## A table of minimum direct gaps for crystals that contain aluminium

Here we have calculated the minimum direct gaps for 10 crystals that contain aluminium, using PBEsol as the method and Elk 10.4.9 as the program, and collected the results in a table. For these calculations we started from crystal structures that had been relaxed with PBE. The values of mean atomic mass are not outcomes of the calculations but follow from the formula of each crystal.

```
crystal	minimum direct gap (eV)	mean atomic mass (u)
InAlN2 (P-4m2)	1.0	42.5
Ga3AlAs4 (P-43m)	0.4	67.0
InAlN2 (P-6m2)	1.1	42.5
AlIn2SbP2 (I-4m2)	0.2	73.4
Ba2NbAlO6 (Fm-3m)	3.0	49.1
AlInP2 (P-4m2)	1.5	50.9
NbAlO4 (P-4m2)	2.2	30.6
AlGaSbP (Pmm2)	0.3	62.4
AlF3 (ReO3 type)	8.0	21.0
AlIn2N3 (I-4m2)	0.4	49.8
```

As a rule of thumb for this table, a larger minimum direct gap mostly comes with a lower mean atomic mass, even if not every pair of crystals follows it. The comparison of AlInP2 with InAlN2 (P-4m2) goes against the trend. Although AlInP2 has the larger minimum direct gap of the two, 1.5 eV rather than 1.0 eV, its mean atomic mass is higher: 50.9 u against 42.5 u. Of all the crystals listed, AlF3 has the largest minimum direct gap (8.0 eV) and AlIn2SbP2 the smallest (0.2 eV). It is worth remembering that such calculations say nothing about whether each of these crystals can be produced, and a few of them exist only on paper.